## Calculated Poisson's ratio, refractive index and formation energy of crystals of space group Immm

This table holds 9 crystals of space group Immm. Its columns give the Poisson's ratio, refractive index and formation energy. All values came from PBEsol calculations in VASP 6.6.1.

| crystal | Poisson's ratio | long-wavelength refractive index | formation energy (eV/atom) |
|---|---|---|---|
| Si3GeO8 | 0.23 | 1.9 | -2.55 |
| Na2LiF3 | 0.24 | 1.4 | -2.76 |
| HfSi2SnO8 | 0.28 | 2.1 | -2.61 |
| LuTa2AlO8 | 0.30 | 2.2 | -3.09 |
| Mg3ZnF8 | 0.30 | 1.5 | -3.25 |
| SiSn3O8 | 0.31 | 2.1 | -1.95 |
| Li2AgCl3 | 0.33 | 1.9 | -1.37 |
| K2PdO2 | 0.38 | 2.1 | -1.09 |
| KAg2Cl3 | 0.42 | 2.0 | -0.91 |

The Poisson's ratio ranged from 0.23 for Si3GeO8 to 0.42 for KAg2Cl3. We saw a tendency in the table. Where the formation energy was higher, the Poisson's ratio was mostly higher too.

Si3GeO8 went against this. Its formation energy was higher than that of Mg3ZnF8 (-2.55 eV/atom against -3.25 eV/atom). Yet its Poisson's ratio was lower: 0.23 against 0.30. The mean Poisson's ratio was 0.27 for the 3 crystals that contain silicon. It was 0.33 for all other crystals.